# Elastic constants C12 of crystals of space group P6_3/mmc

Calculations with MACE-MPA-0 in MACE supply the elastic constants C12 of 13 crystals of space group P6_3/mmc, which the following table sets side by side. The mean atomic mass does not come from the calculations. It follows directly from the chemical formula.

| crystal | C12 (GPa) | mean atomic mass (u) |
|---|---|---|
| Hf4Al3C6 | 156.6 | 67 |
| AlInCu2O5 | 122.8 | 39 |
| ScZn4AlO7 | 122.5 | 34 |
| ZrInNi2 | 100.1 | 81 |
| HfTi2C2 | 97.4 | 60 |
| Zr3C2 | 89.9 | 60 |
| BaPdSe3 | 50.1 | 96 |
| GdTlHg | 47.0 | 187 |
| SrAlSn | 34.0 | 78 |
| Sn | 30.8 | 119 |
| SrInSn | 29.1 | 107 |
| Li9Pb4 | 22.3 | 69 |
| RbBiTe2 | 14.5 | 137 |

Between RbBiTe2, at 14.5 GPa, and Hf4Al3C6, at 156.6 GPa, lie the elastic constants C12 of all the other crystals. The table shows an opposing tendency: a higher mean atomic mass usually goes with a lower elastic constant C12. With a mean atomic mass of 187 u, GdTlHg outranks Li9Pb4 at 69 u. Its elastic constant C12, however, comes out higher: 47.0 GPa for GdTlHg against 22.3 GPa for Li9Pb4. The 3 crystals that contain carbon have a mean elastic constant C12 of 114.6 GPa, while the others average 57.3 GPa.